Calculated mean nearest-neighbour distance and formation energy of crystals of space group R-3m

We begin with a table of 10 crystals of space group R-3m and their mean nearest-neighbour distance and formation energy. The values come from calculations with PET-MAD-S 1.6, carried out in UPET.

```
crystal     mean nearest-neighbour distance (Å)  formation energy (eV/atom)
GeBi2Te4                                 3.0269                        0.01
Ga2SbCl                                  2.8556                       −0.18
CaGeN2                                   1.8848                       −0.34
PtTe                                     2.6142                       −0.39
MgZrSb2                                  2.9620                       −0.54
CdPb3Se4                                 3.0043                       −0.67
SrZrBi2                                  3.1144                       −0.77
ZrNb3C4                                  2.2561                       −0.79
Ti3WC4                                   2.1634                       −0.80
TiNbAl2Ru4                               2.6254                       −0.84
```

The mean nearest-neighbour distance and the formation energy seem to vary independently of each other in this table. The mean nearest-neighbour distance is almost the same for PtTe and TiNbAl2Ru4, at 2.6142 Å and 2.6254 Å. Their formation energies, −0.39 eV/atom and −0.84 eV/atom, differ clearly.